**Mean nearest-neighbour distance and density calculated for crystals that contain bismuth**

The table lists the mean nearest-neighbour distance and density of 7 crystals that contain bismuth, calculated with SevenNet-l3i5+D3(BJ) in SevenNet. The column with the mean atomic mass follows from the formula alone. Calculations of this kind cannot tell whether each of these crystals can be prepared, and some of them exist only on paper.

| crystal | structure | mean nearest-neighbour distance (Å) | density (g/cm³) | mean atomic mass (u) |
|---|---|---|---|---|
| GeSnBi4Te8 | Cm | 3.03 | 7.51 | 146 |
| Bi2Sb2Te5Se | P1 | 2.99 | 7.24 | 138 |
| BiSb3Te4Se2 | Cm | 2.98 | 6.85 | 124 |
| Li3Bi | I4/mmm | 2.86 | 5.30 | 57 |
| Bi3Se4Br | C2/m | 2.84 | 7.52 | 128 |
| BiOF | R-3m | 2.35 | 8.76 | 81 |
| TaVBi2O8 | P2/c | 1.90 | 7.10 | 65 |

The mean nearest-neighbour distance ranges from 1.90 Å for TaVBi2O8 to 3.03 Å for GeSnBi4Te8. The mean atomic mass and the mean nearest-neighbour distance tend to rise together: a higher mean atomic mass usually comes with a larger mean nearest-neighbour distance. BiOF does not follow this tendency: its mean atomic mass is higher than that of Li3Bi (81 u compared with 57 u), yet its mean nearest-neighbour distance is smaller (2.35 Å compared with 2.86 Å).